For 7 oxygen vacancies, the table gives maximum shift of a host atom and outward shift of the neighbours. The values come from MACE-MPA-0 calculations run in MACE.

| crystal | crystal structure | defect | max. shift of a host atom (Å) | mean outward shift of neighbours (Å) |
|---|---|---|---|---|
| KLi4NbO5 | P-1 | O vacancy (site 4 of 5), cell of 43 atoms | 0.55 | 0.379 |
| MgV2O6 | C2/m | O vacancy (3-fold site), cell of 26 atoms | 0.35 | 0.347 |
| Ba2SrTi3O9 | Pmm2 | O vacancy (site 1 of 6), cell of 29 atoms | 0.26 | 0.112 |
| Tl2O3 | R-3c | O vacancy, cell of 29 atoms | 0.24 | 0.046 |
| GaAgO2 | R-3m | O vacancy, cell of 27 atoms | 0.35 | 0.010 |
| Ba2TiSnO6 | Amm2 | O vacancy (next to 2 Sn), cell of 29 atoms | 0.25 | 0.006 |
| TiIr2WO8 | Immm | O vacancy (next to 2 Ir and 1 W), cell of 23 atoms | 0.16 | −0.094 |

The maximum shift of a host atom is largest for the O vacancy in KLi4NbO5 and smallest for the O vacancy in TiIr2WO8, at 0.55 Å and 0.16 Å respectively. On the whole, maximum shift of a host atom follows outward shift of the neighbours: where the outward shift of the neighbours is larger, the maximum shift of a host atom tends to be larger. The O vacancy in Ba2SrTi3O9 and the O vacancy in GaAgO2 go against this: the O vacancy in Ba2SrTi3O9 has the larger outward shift of the neighbours of the two (0.112 Å against 0.010 Å), yet its maximum shift of a host atom is smaller, 0.26 Å against 0.35 Å.